### The net spin moment per atom and mean nearest-neighbour distance of films with (110) faces that contain cobalt

For 14 films with (110) faces that contain cobalt, the net spin moment per atom and mean nearest-neighbour distance were calculated with PBEsol, using VASP 6.6.1. The results are collected in the table that follows.

```
crystal	crystal structure	film	net moment per atom (μB)	mean nearest-neighbour distance (Å)
CoNiSi2(110)	Pmm2	6.5 Å	0.0	2.2921
Co(110)	–	9 Å, Co at the surface	1.7	2.3575
CoNi2Cu2(110)	I4/mmm	6.9 Å	0.6	2.3885
CoNi2Cu(110)	Pmm2	8.0 Å	0.7	2.3984
Fe2Co5(110)	–	9 Å, Fe at the surface	2.0	2.4052
CoNiPt(110)	I4mm	7.4 Å	0.9	2.4074
Ti2Co3Pt(110)	–	12 Å, Pt at the surface	0.2	2.4200
Ti2AlCo3(110)	–	12 Å, Al at the surface	0.0	2.4253
CoGe(110)	CsCl type	6.1 Å	0.0	2.4289
TiGaCo2(110)	–	8 Å, Ga at the surface	0.1	2.4341
MnAl2Co(110)	P4/mmm	5.9 Å	0.8	2.4379
TiCo2Sn(110)	Heusler	8.5 Å	0.2	2.4460
CoAg(110)	P4/nmm	7.7 Å	0.9	2.4546
CoPt(110)	P4/mmm	3.8 Å	1.3	2.4647
```

Knowing the mean nearest-neighbour distance of one of these crystals says little about its net spin moment per atom. Among these crystals, CoPt(110) has the largest mean nearest-neighbour distance, at 2.4647 Å, and CoNiSi2(110) the smallest, at 2.2921 Å.